# Crystals of space group Pmm2: calculated transverse speed of sound and shear modulus

For 15 crystals of space group Pmm2 I calculated the transverse speed of sound and shear modulus with PET-OMat-S in UPET 0.3.1. The results are in the table that follows. Unlike the calculated columns, the mean atomic mass needs nothing beyond the formula.

```json
[
  {"crystal": "Al3Ga3As2P4", "mean atomic mass (u)": 47.0, "transverse speed of sound (km/s)": 3.53, "shear modulus (GPa)": 45},
  {"crystal": "AlGaInP3", "mean atomic mass (u)": 50.7, "transverse speed of sound (km/s)": 3.31, "shear modulus (GPa)": 41},
  {"crystal": "Fe3Co5", "mean atomic mass (u)": 57.8, "transverse speed of sound (km/s)": 3.81, "shear modulus (GPa)": 139},
  {"crystal": "Co2NiPtSi4", "mean atomic mass (u)": 60.5, "transverse speed of sound (km/s)": 2.73, "shear modulus (GPa)": 61},
  {"crystal": "CoCu", "mean atomic mass (u)": 61.2, "transverse speed of sound (km/s)": 2.71, "shear modulus (GPa)": 66},
  {"crystal": "AlNi2Sb", "mean atomic mass (u)": 66.5, "transverse speed of sound (km/s)": 2.03, "shear modulus (GPa)": 30},
  {"crystal": "TaCrMo2P4", "mean atomic mass (u)": 68.6, "transverse speed of sound (km/s)": 3.91, "shear modulus (GPa)": 122},
  {"crystal": "ZnCdSeS", "mean atomic mass (u)": 72.2, "transverse speed of sound (km/s)": 2.16, "shear modulus (GPa)": 23},
  {"crystal": "Fe2Ni5Pt", "mean atomic mass (u)": 75.0, "transverse speed of sound (km/s)": 2.96, "shear modulus (GPa)": 93},
  {"crystal": "ZrWN2", "mean atomic mass (u)": 75.8, "transverse speed of sound (km/s)": 3.98, "shear modulus (GPa)": 178},
  {"crystal": "Fe2Ni4PdPt", "mean atomic mass (u)": 81.0, "transverse speed of sound (km/s)": 2.80, "shear modulus (GPa)": 85},
  {"crystal": "Nb3Co2NiRu6", "mean atomic mass (u)": 88.5, "transverse speed of sound (km/s)": 3.19, "shear modulus (GPa)": 107},
  {"crystal": "In4SbAs3", "mean atomic mass (u)": 100.7, "transverse speed of sound (km/s)": 2.07, "shear modulus (GPa)": 23},
  {"crystal": "Ge5Pb3", "mean atomic mass (u)": 123.1, "transverse speed of sound (km/s)": 1.32, "shear modulus (GPa)": 12},
  {"crystal": "ErZrHf2", "mean atomic mass (u)": 153.9, "transverse speed of sound (km/s)": 2.31, "shear modulus (GPa)": 56}
]
```

In general, a higher shear modulus goes with a higher transverse speed of sound in this set, with some exceptions. I find that CoCu and AlGaInP3 break the tendency. CoCu has the higher shear modulus (66 GPa to 41 GPa), while its transverse speed of sound, 2.71 km/s, is lower than that of AlGaInP3, 3.31 km/s. Taking only the 3 crystals that contain iron, I get a mean shear modulus of 106 GPa, compared with 64 GPa for all other entries. I find the highest shear modulus for ZrWN2, 178 GPa, and the lowest shear modulus for Ge5Pb3, 12 GPa.

Calculations of this kind cannot tell me whether every crystal here can be made, and some are known only on paper.